Here we collect calculated volume per atom and formation energy for 12 crystals that contain titanium. The calculations used PET-OMat-S and were run in UPET.

```
crystal,structure,volume per atom (Å³),formation energy (eV/atom)
TiAl,Pmmm,16.67,-0.219
TiNbAl2,P4/mmm,16.60,-0.355
Ti3TlC,Pm-3m,15.44,-0.472
Ti4Ni4Si2GeSn,Pm,14.29,-0.639
Zr3Ti3N4,Cm,13.18,-1.397
TiNbAl2Co4,Pmm2,13.00,-0.275
TiFe,CsCl type,12.88,-0.425
Hf3Ti3Al6C10,P-3m1,11.40,-0.564
ZrTi2N3,P-3m1,10.47,-1.751
TiNbN2,P2/m,10.33,-1.356
Ti3AlN4,Pm-3m,9.42,-1.559
Ti2VCr2N5,Cm,9.13,-1.099
```

The volume per atom and the formation energy tend to go together in this table: a larger volume per atom usually comes with a higher formation energy. Compare Ti3TlC with TiNbAl2Co4. Although Ti3TlC has the larger volume per atom (15.44 Å³ versus 13.00 Å³), its formation energy of -0.472 eV/atom is lower than the -0.275 eV/atom of TiNbAl2Co4.